Volume per atom, elastic constant C12 and elastic constant C44, computed for crystals of space group P-31m

Below you'll find the volume per atom, elastic constant C12 and elastic constant C44 of 7 crystals of space group P-31m. Everything was calculated in CP2K at the LDA level.

| crystal | volume per atom (Å³) | C12 (GPa) | C44 (GPa) |
|---|---|---|---|
| AsI3 | 35.610 | 10.1 | 2.0 |
| SbI3 | 39.116 | 9.7 | 4.4 |
| BiI3 | 40.607 | 9.2 | 4.8 |
| ScI3 | 35.439 | 10.5 | 5.5 |
| GaGeTe3 | 28.513 | 29.6 | 7.5 |
| GeSn2Se6 | 23.832 | 34.5 | 9.5 |
| InGeTe3 | 30.369 | 25.7 | 9.7 |

If you list the crystals by elastic constant C12, then read the list backwards, you have them sorted by volume per atom. The largest volume per atom in the table belongs to BiI3, at 40.607 Å³, and the smallest to GeSn2Se6, at 23.832 Å³. Volume per atom increases step by step as one element moves down its group: AsI3 35.610 Å³, SbI3 39.116 Å³, BiI3 40.607 Å³. If you split off the 3 crystals that contain germanium, their average volume per atom is 27.571 Å³, compared with 37.693 Å³ for the others.